For 13 nitrogen vacancies I calculated the maximum gap near the Fermi level and defect formation energy with PBE, using SIESTA 5.4.2, and collected the results below.

| crystal | crystal structure | defect | max. gap near the Fermi level (eV) | defect formation energy (eV) |
|---|---|---|---|---|
| YSc6InN8 | Cmmm | N vacancy (next to 1 In and 5 Sc), cell of 31 atoms | 0.21 | 3.139 |
| Sc5InN6 | P2/m | N vacancy (site 4 of 4), cell of 23 atoms | 0.32 | 4.196 |
| ScInN2 | R-3m | N vacancy (next to 6 Sc), cell of 31 atoms | 0.38 | 4.419 |
| Y2ScAlN4 | R-3m | N vacancy (next to 3 Sc and 3 Y), cell of 31 atoms | 0.39 | 4.034 |
| MgGeN2 | R3m | N vacancy (next to 3 Ge and 1 Mg), cell of 27 atoms | 0.57 | 2.471 |
| Sc3InN4 | C2/m | N vacancy (next to 6 Sc), cell of 31 atoms | 0.65 | 4.196 |
| Si3Ge3N8 | C2 | N vacancy (site 4 of 4), cell of 27 atoms | 0.77 | 3.018 |
| Si3GeSn2N8 | Pm | N vacancy (site 2 of 8), cell of 27 atoms | 0.92 | 3.306 |
| Si5GeN8 | Pm | N vacancy (site 7 of 8), cell of 27 atoms | 1.08 | 3.063 |
| SiGe3Sn2N8 | R-3m | N vacancy (next to 2 Ge, 1 Si and 1 Sn), cell of 27 atoms | 1.45 | 1.730 |
| AlBN2 | P-4m2 | N vacancy, cell of 31 atoms | 1.85 | 4.377 |
| LiSiNO | Pca2_1 | N vacancy, cell of 31 atoms | 2.06 | 5.548 |
| Al5GaN6 | Cm | N vacancy (site 3 of 6), cell of 35 atoms | 2.51 | 6.266 |

There is no clear trend linking maximum gap near the Fermi level to defect formation energy among these crystals. These are neutral defects, and the energies assume atoms are taken from or returned to the pure elements.